Listed here are 6 crystals of space group P4/nmm that contain bromine together with their band gaps. The calculations used PBEsol as implemented in GPAW 26.7.0. The column of mean atomic mass is taken from the formulas alone.

```
crystal      mean atomic mass (u)  band gap (eV)
PbBrF                         102          2.422
BaBrF                          79          4.689
SrBrF                          62          5.049
SrHBr                          56          3.463
Na2BrCl                        40          4.370
Na2InH4BrO4                    26          3.334
```

The band gap and the mean atomic mass of these crystals vary independently, as far as the table shows. The largest band gap in the table belongs to SrBrF, at 5.049 eV, and the smallest to PbBrF, at 2.422 eV.